**Minimum direct gap and effective hole mass for a set of crystals of space group Amm2**

We report calculated minimum direct gap and effective hole mass for 12 crystals of space group Amm2. Calculations used PBEsol in CP2K 2026.2. Structural relaxation was performed with r2SCAN before the property calculations. Mean atomic mass is determined by the formula and was not computed.

\begin{tabular}{lrrr}
\hline
crystal & mean atomic mass (u) & minimum direct gap (eV) & hole mass (mₑ) \\
\hline
AlGa3As3P & 61.49 & 0.8 & 0.137 \\
Y5GaN6 & 49.86 & 0.7 & 0.330 \\
Sc5GaN6 & 31.55 & 1.4 & 0.362 \\
TaPb2BiO6 & 90.03 & 1.9 & 0.588 \\
KLaHf2O6 & 63.10 & 3.7 & 1.270 \\
KYTi2O6 & 31.97 & 2.7 & 1.280 \\
KYHf2O6 & 58.10 & 4.4 & 1.512 \\
BaHf2PbO6 & 79.75 & 3.9 & 1.535 \\
KYZr2O6 & 40.64 & 4.0 & 1.593 \\
KScTi2O6 & 27.58 & 2.9 & 1.595 \\
KScHf2O6 & 53.70 & 3.6 & 1.706 \\
KScZr2O6 & 36.25 & 3.7 & 1.770 \\
\hline
\end{tabular}

Crystals with a larger minimum direct gap tend to have a larger effective hole mass. KYHf2O6 deviates from this trend: its minimum direct gap (4.4 eV) exceeds that of KScHf2O6 (3.6 eV), yet its effective hole mass (1.512 mₑ) is smaller than that of KScHf2O6 (1.706 mₑ). The largest minimum direct gap is found for KYHf2O6, the smallest minimum direct gap for Y5GaN6. The minimum direct gap averages 3.4 eV over the 9 entries that contain oxygen and 1.0 eV over all other entries. For KScHf2O6 3.6 eV, KYHf2O6 4.4 eV, KLaHf2O6 3.7 eV, where a single element is replaced by its heavier homologue, the minimum direct gap changes direction along the series.